Computed densities in crystals of space group P3m1

In this table you will find 13 crystals of space group P3m1. I computed their densities with PBE, running VASP. The column with the mean atomic mass needs no calculation, since the formula already fixes it.

| crystal | density (g/cm³) | mean atomic mass (u) |
|---|---|---|
| NaAlS2 | 2.0 | 28.52 |
| Si6GeSn2C7 | 4.5 | 35.16 |
| Al3As2N | 3.6 | 40.80 |
| SrGaSiH | 4.1 | 46.61 |
| MgCd2O3 | 5.3 | 49.52 |
| GaIn2SbP2 | 4.8 | 80.51 |
| Sr3As4P2I4 | 3.9 | 87.08 |
| AlIn5As6 | 5.1 | 87.55 |
| AlGa2Sb3 | 4.9 | 88.62 |
| Zn2CdTe2Se | 5.4 | 96.22 |
| Al2Ga3In3Sb8 | 5.1 | 98.85 |
| Ru3Mo | 11.6 | 99.79 |
| ZrCdSb2 | 6.1 | 111.79 |

If we sort the table by density, NaAlS2 comes at one end with 2.0 g/cm³ and Ru3Mo at the other with 11.6 g/cm³. If I compare two crystals from the table, the one with the higher density more often than not has the higher mean atomic mass.

I would point to MgCd2O3 and AlGa2Sb3 as a case that goes against this. Although MgCd2O3 has the higher density (5.3 g/cm³, compared with 4.9 g/cm³), its mean atomic mass (49.52 u) is lower than that of AlGa2Sb3 (88.62 u). The heavier atoms of AlGa2Sb3 would suggest a higher density, but they occupy more room (30.089 Å³ per atom against 15.427 Å³ for MgCd2O3). That is what makes AlGa2Sb3 the less dense of the two. For MgCd2O3 and Zn2CdTe2Se the density is nearly the same, 5.3 g/cm³ and 5.4 g/cm³, whereas the mean atomic mass is clearly different, 49.52 u and 96.22 u.

I should add that calculations of this kind cannot show whether every crystal here can be made. Some exist only on paper.